The table brings together 10 crystals of space group P4/nmm and their volume per atom, c-axis thermal expansion coefficient at 300 K, elastic constant C13 and Grüneisen parameter, every figure the result of a calculation with PET-OMAD-S, run in UPET.

| crystal | volume per atom (Å³) | c-axis thermal expansion coefficient at 300 K (×10⁻⁶/K) | C13 (GPa) | Grüneisen parameter at 300 K |
|---|---|---|---|---|
| ZrSiS | 16.564 | 5 | 74 | 1.331 |
| HfSiO | 12.759 | 8 | 83 | 2.374 |
| KCdBi | 32.821 | 8 | 12 | 1.470 |
| CsLiSe | 27.917 | 20 | 14 | 1.228 |
| KNaTe | 34.149 | 24 | 13 | 1.323 |
| KCdSb | 30.986 | 25 | 13 | 1.513 |
| NaAlSi | 20.545 | 29 | 19 | 1.292 |
| LiBeSb | 17.437 | 39 | 18 | 1.589 |
| KLiSe | 23.770 | 39 | 17 | 1.351 |
| KZnSb | 27.900 | 64 | 16 | 1.503 |

Where the elastic constant C13 is higher, the volume per atom is usually smaller. The comparison of KNaTe with KCdBi goes against the trend. With 13 GPa to 12 GPa, KNaTe has the higher elastic constant C13, but with 34.149 Å³ to 32.821 Å³, its volume per atom is the larger of the two.